This table holds calculated volume per atom and formation energy for 12 crystals that contain carbon. The method was SevenNet-0, and the program SevenNet 0.13.0.

```
crystal     structure  volume per atom (Å³)  formation energy (eV/atom)
Co3NiC2            Pm                   9.3                        0.05
SiC          wurtzite                  10.5                       −0.28
SnCO4              P2                  11.3                       −1.18
HfTa2CN2         P3m1                  11.3                       −1.08
TaNbC2           Imma                  11.3                       −0.59
Hf3Mo3C2N4      P-3m1                  11.4                       −0.60
Mn6AlSnC2      P4/mmm                  11.4                       −0.16
Sc3FeBC3           Cm                  11.6                       −0.56
HfTa2C3         P-3m1                  11.6                       −0.79
SiGeC            C2/m                  14.7                        0.40
Sc3AlC          Pm-3m                  18.4                       −0.66
SnGeSiC            Cm                  18.4                        0.40
```

For the 3 entries that contain silicon, the mean formation energy comes to 0.17 eV/atom. The rest of the table averages −0.62 eV/atom. Within this set, the formation energy gives no clear indication of the volume per atom.

The calculations do not establish that every one of these crystals can be produced. Some of them exist only on paper.